# Calculated outward shift of the neighbours and maximum shift of a host atom of antimony vacancies

The table lists the outward shift of the neighbours and maximum shift of a host atom of 12 antimony vacancies, calculated with MACE-MPA-0+D3(BJ) in MACE 0.3.16.

```
crystal      crystal structure                                                                defect  mean outward shift of neighbours (Å)  max. shift of a host atom (Å)
Al2GaInSb4                Pmm2                  Sb vacancy (next to 2 Al and 2 In), cell of 31 atoms                                 -0.63                          0.828
Al4SbAs3                 P-43m                                          Sb vacancy, cell of 31 atoms                                 -0.57                          0.565
BiSb5Te9                  P3m1                            Sb vacancy (site 3 of 5), cell of 44 atoms                                 -0.09                          0.240
Al5GaSb2P4                  Cm                           Sb vacancy (next to 4 Al), cell of 23 atoms                                 -0.23                          0.731
Sb4Te3S3                   P-1                            Sb vacancy (6-fold site), cell of 29 atoms                                  0.10                          0.352
Al3SbAs2                  P3m1                                          Sb vacancy, cell of 23 atoms                                 -0.53                          0.603
Al2In2SbAs3                R3m                                          Sb vacancy, cell of 31 atoms                                 -0.60                          0.701
InSb               zinc blende                                          Sb vacancy, cell of 31 atoms                                 -0.71                          0.707
InSbTe2Se                  R3m                            Sb vacancy (site 1 of 2), cell of 29 atoms                                 -0.01                          0.344
BiSbTe2Se                    –                                   Sb vacancy, sheet, cell of 34 atoms                                 -0.07                          0.195
Sb2Te2Se                  R-3m                                          Sb vacancy, cell of 34 atoms                                 -0.05                          0.133
In2SbAs                   P3m1  Sb vacancy, +1% biaxial strain in the (0001) plane, cell of 35 atoms                                 -0.42                          0.730
```

A larger outward shift of the neighbours generally goes with a smaller maximum shift of a host atom. Compare the Sb vacancy in Al5GaSb2P4 with the Sb vacancy in Al4SbAs3: the outward shift of the neighbours is -0.23 Å and -0.57 Å, so the Sb vacancy in Al5GaSb2P4 has the larger outward shift of the neighbours. The maximum shift of a host atom of the Sb vacancy in Al5GaSb2P4 (0.731 Å) is nevertheless larger than that of the Sb vacancy in Al4SbAs3 (0.565 Å).